Elastic constant C44, formation energy and elastic constant C13 in crystals of three elements

The table lists the elastic constant C44, formation energy and elastic constant C13 of 10 crystals of three elements, all calculated with MACE-MPA-0 in MACE 0.3.16.

<table>
<tr><th>crystal</th><th>C44 (GPa)</th><th>formation energy (eV/atom)</th><th>C13 (GPa)</th></tr>
<tr><td>ZrNi6Si6 (P6/mmm)</td><td>92</td><td>−0.58</td><td>88.34</td></tr>
<tr><td>AlNiCu (I-4m2)</td><td>2</td><td>0.01</td><td>102.65</td></tr>
<tr><td>CuPbS2 (P4/mmm)</td><td>23</td><td>−0.05</td><td>39.22</td></tr>
<tr><td>Sb2CS (P6_3/mmc)</td><td>62</td><td>0.74</td><td>85.51</td></tr>
<tr><td>TiVC (P4/nmm)</td><td>130</td><td>−0.61</td><td>130.48</td></tr>
<tr><td>Fe3Ni4Pt (R-3m)</td><td>73</td><td>−0.05</td><td>118.35</td></tr>
<tr><td>InAlSb2 (P-4m2)</td><td>27</td><td>−0.14</td><td>37.79</td></tr>
<tr><td>Co7Ag2Sn3 (P3m1)</td><td>22</td><td>0.17</td><td>84.49</td></tr>
<tr><td>Hf2Ta3N5 (R-3m)</td><td>126</td><td>−1.30</td><td>277.48</td></tr>
<tr><td>Zr2PC (P4/mmm)</td><td>80</td><td>−0.88</td><td>45.20</td></tr>
</table>

Where the elastic constant C44 is higher, the formation energy tends to be lower. Sb2CS and AlNiCu break the tendency. The elastic constant C44 is higher for Sb2CS (62 GPa, against 2 GPa), while the formation energy is higher for Sb2CS (0.74 eV/atom, against 0.01 eV/atom).